The formation energy, mean nearest-neighbour distance and density of 17 crystals of three elements follow. They were calculated with UPET, using PET-OMat-S. Unlike the other columns, the mean atomic mass follows from the formula.

| crystal | structure | formation energy (eV/atom) | mean nearest-neighbour distance (Å) | density (g/cm³) | mean atomic mass (u) |
|---|---|---|---|---|---|
| TaNb5W6 | Cm | -0.03 | 2.77 | 14.137 | 146 |
| Sn2PbSe3 | P-3m1 | -0.48 | 3.04 | 6.614 | 114 |
| TaGaSi | P3_212 | -0.26 | 2.64 | 9.805 | 93 |
| In2B3Sb5 | R3m | 0.39 | 2.44 | 6.009 | 87 |
| TaNbN2 | Pmc2_1 | -0.79 | 2.07 | 9.488 | 75 |
| NbCd2C2 | Imm2 | 0.83 | 2.21 | 5.971 | 68 |
| Ga3AlAs4 | Cc | -0.36 | 2.48 | 4.685 | 67 |
| Zr2TiAl | Heusler | -0.15 | 2.96 | 5.364 | 64 |
| BaMn2P2 | I4/mmm | -0.80 | 2.49 | 5.516 | 62 |
| Ca2PI | R-3m | -1.47 | 3.00 | 3.290 | 60 |
| Zr2SiC | R-3m | -0.75 | 2.45 | 5.669 | 56 |
| Nb2VN3 | Pmn2_1 | -1.12 | 2.16 | 7.463 | 46 |
| NaYS2 | R-3m | -1.87 | 2.80 | 3.184 | 44 |
| Ti4Si3Ge | C2/m | -0.52 | 2.62 | 4.802 | 44 |
| Zr5SiN8 | F-43m | -1.40 | 2.03 | 5.496 | 43 |
| LiCu2P2 | I4/mmm | -0.33 | 2.39 | 4.530 | 39 |
| Si2CN4 | Aea2 | -0.74 | 1.50 | 2.177 | 18 |

Of all entries, TaNb5W6 has the highest density: 14.137 g/cm³. At the other end is Si2CN4, with 2.177 g/cm³. In most cases a higher density goes with a higher mean atomic mass. This is a tendency, not a law.

Compare Nb2VN3 and Ga3AlAs4. The density of Nb2VN3 is higher: 7.463 g/cm³ against 4.685 g/cm³. But its mean atomic mass is lower: 46 u against 67 u. Why is Ga3AlAs4 less dense than Nb2VN3 despite its heavier atoms? The volume per atom of Ga3AlAs4 is 23.7 Å³. For Nb2VN3 it is 10.3 Å³. Density equals mean atomic mass divided by volume per atom, and the volume difference outweighs the mass difference. For the 3 crystals that contain tantalum, the density averages 11.143 g/cm³. The remaining crystals average 5.055 g/cm³.